Crystals of space group R-3m that contain phosphorus and their calculated band gaps

Listed below are the band gaps of 10 crystals of space group R-3m that contain phosphorus, as calculated in FLEUR with PBE. Whereas the other quantities were calculated, the mean atomic mass is fixed by the chemical formula.

| crystal | mean atomic mass (u) | band gap (eV) |
|---|---|---|
| LaTaP2I2 | 105.9 | 0.000 |
| Hf2PN | 100.5 | 0.000 |
| La2PN | 80.7 | 0.000 |
| InP | 72.9 | 0.434 |
| Al2AsP | 40.0 | 0.000 |
| Mg2PBr | 39.9 | 1.117 |
| Ti2PN | 35.2 | 0.000 |
| Ca2PF | 32.5 | 1.178 |
| BP | 20.9 | 0.784 |
| B6P | 13.7 | 2.488 |

The 3 crystals that contain nitrogen have a mean band gap of 0.000 eV, against 0.857 eV for the remaining crystals. The band gap and the mean atomic mass tend to move in opposite directions: crystals with a larger band gap mostly show a lower mean atomic mass. The tendency does not hold for InP and Ti2PN. The band gap is 0.434 eV for InP and 0.000 eV for Ti2PN, but the mean atomic mass of InP, 72.9 u, is higher than the 35.2 u of Ti2PN.

With PBE, calculated band gaps tend to fall below the measured ones.